Below we give the density, lattice parameter a and band gap for 10 crystals of space group P3, as calculated with PBEsol in Quantum ESPRESSO 7.5.

```
crystal    density (g/cm³)  a (Å)  band gap (eV)
Na6S5O                 2.0  7.490            0.9
Na3S2O                 2.2  7.285            1.0
Ti2GeSnO8              2.5  5.729            3.7
TiSi2SnO8              2.5  5.308            3.5
Ta3WMo2N6             12.7  5.145            0.0
Ta2RuN3               12.6  5.144            0.0
Ta2Nb3VN6              9.9  5.142            0.0
TaNbVN3                9.6  5.088            0.0
Ta2VN3                11.9  5.088            0.0
Si3GeO8                2.4  5.067            4.7
```

The density and the band gap run in opposite directions: where the density is higher, the band gap is usually smaller. One exception is Ti2GeSnO8: its density is higher than that of Na6S5O (2.5 g/cm³ against 2.0 g/cm³), yet its band gap is larger (3.7 eV against 0.9 eV). The 5 crystals that contain oxygen have a mean density of 2.3 g/cm³, and the remaining ones a mean density of 11.3 g/cm³. Ta3WMo2N6 has the highest density in the table (12.7 g/cm³), and Na6S5O has the lowest density (2.0 g/cm³). Band gaps calculated with PBEsol are usually smaller than measured ones.